The table lists density and volume per atom for 12 crystals that contain carbon. All values were calculated with SevenNet-0 in SevenNet.

```
crystal	structure	density (g/cm³)	volume per atom (Å³)
Sc3C2I	P-3m1	4.731	16.7
NbSiC2	Cm	5.175	11.6
Zr3NbGe2C2	Cmm2	5.477	20.3
SiSn2C	R3m	5.497	21.0
TiMoC2	P-6m2	5.720	12.2
Zr2VCN2	P-3m1	6.616	11.4
ZrTaNbVC4	R3m	8.617	11.2
TiWC	P3m1	10.399	13.0
HfMoCN	I-4m2	11.025	11.3
Hf8C5	R-3m	12.453	15.3
TaWC2	Imm2	14.548	11.1
TaWCN	R3m	14.722	11.0
```

A higher density mostly goes with a smaller volume per atom in this table. Hf8C5 goes against this: its density is higher than that of Zr2VCN2 (12.453 g/cm³ against 6.616 g/cm³), yet its volume per atom is larger (15.3 Å³ against 11.4 Å³). Hf8C5 is denser than Zr2VCN2 although it has the larger volume per atom. The reason is the heavier atoms of Hf8C5: 114.5 u on average against 45.6 u. SiSn2C and Sc3C2I also break the trend. SiSn2C has the higher density (5.497 g/cm³ against 4.731 g/cm³), but its volume per atom of 21.0 Å³ is larger than the 16.7 Å³ of Sc3C2I. Heavier atoms make SiSn2C the denser crystal. The average atom of SiSn2C weighs 69.4 u, that of Sc3C2I 47.6 u. This outweighs the larger volume per atom of SiSn2C. Split the table by whether the crystals contain tantalum. The 3 that do have a mean volume per atom of 11.1 Å³. The others average 14.8 Å³.